# Band gaps across crystals of space group I-4

I ran 9 crystals of space group I-4 through GPAW at the PBE0@PBE level. The table gives their band gaps. The structures were relaxed first, with r2SCAN. These calculations used them as they were. The mean atomic mass column comes straight from the formula, not from the calculations.

| crystal | band gap (eV) | mean atomic mass (u) |
|---|---|---|
| SiGeSn2O8 | 4.16 | 38.84 |
| Li2HgI4 | 3.77 | 103.15 |
| GaInHgSe4 | 2.29 | 100.15 |
| SiGeO4 | 7.57 | 27.45 |
| Ba2WMoO8 | 6.72 | 56.87 |
| BaCaW2O8 | 6.85 | 56.09 |
| BaSrZrSnO6 | 6.73 | 53.09 |
| BaWMoPbO8 | 5.66 | 62.69 |
| In2HgSe4 | 2.07 | 106.59 |

Of all these crystals, SiGeO4 has the largest band gap and In2HgSe4 the smallest. The values are 7.57 eV and 2.07 eV. If you sort by band gap, the mean atomic mass mostly drops as you go. A larger band gap tends to mean a lower mean atomic mass. It doesn't hold for every pair. Ba2WMoO8 has a band gap of 6.72 eV and SiGeSn2O8 one of 4.16 eV. Still, the mean atomic mass of Ba2WMoO8 (56.87 u) is higher than that of SiGeSn2O8 (38.84 u). The 6 crystals that contain oxygen have a mean band gap of 6.28 eV. The others average 2.71 eV.